## The mean nearest-neighbour distance, lattice parameter c and minimum direct gap of crystals of space group P-42m that contain arsenic as calculated

The table below lists the mean nearest-neighbour distance, lattice parameter c and minimum direct gap of 7 crystals of space group P-42m that contain arsenic, as I calculated them with LDA in GPAW. The mean atomic mass in the table is not a calculated result. It follows from the formula.

```
crystal	mean nearest-neighbour distance (Å)	c (Å)	minimum direct gap (eV)	mean atomic mass (u)
Al4SbAsP2	2.42	5.653	0.498	45.8
Al4SbAs2P	2.43	5.699	0.555	51.3
Al2GaBAs4	2.24	5.441	0.980	54.3
Al4Bi2SbAs	2.57	6.085	0.405	90.3
Ga4SbAs2P	2.43	5.683	0.172	72.7
AlGa2InAs4	2.46	5.740	0.478	72.6
AlGaIn2As4	2.49	5.831	0.289	78.3
```

Of the crystals listed, Al4Bi2SbAs has the largest lattice parameter c (6.085 Å) and Al2GaBAs4 the smallest lattice parameter c (5.441 Å). Crystals with a larger lattice parameter c mostly have a larger mean nearest-neighbour distance as well.